## Lattice parameter c, formation energy and Fermi velocity across crystals of space group R3m that contain fluorine

We calculated the lattice parameter c, formation energy and Fermi velocity for 6 crystals of space group R3m that contain fluorine, using PBE in VASP 6.6.1, and collected the results in the table that follows.

| crystal | c (Å) | formation energy (eV/atom) | mean Fermi velocity (×10⁵ m/s) |
|---|---|---|---|
| Hg2AsF | 18.58 | -0.412 | 4.579 |
| Hg2PF | 18.74 | -0.386 | 4.831 |
| CdHgAsF | 18.48 | -0.550 | 3.957 |
| Hg2NF | 19.18 | 0.160 | 2.662 |
| LuAuPF | 14.18 | -1.599 | 3.285 |
| VNiF | 17.53 | -0.967 | 2.550 |

Going down the list by formation energy, the lattice parameters c follow in exactly the same order, all the way through. Of all the crystals here, the formation energy is highest for Hg2NF (0.160 eV/atom) and lowest for LuAuPF (-1.599 eV/atom). The series Hg2NF 0.160 eV/atom, Hg2PF -0.386 eV/atom, Hg2AsF -0.412 eV/atom swaps a single element for the next one down its group, and the formation energy goes down each time.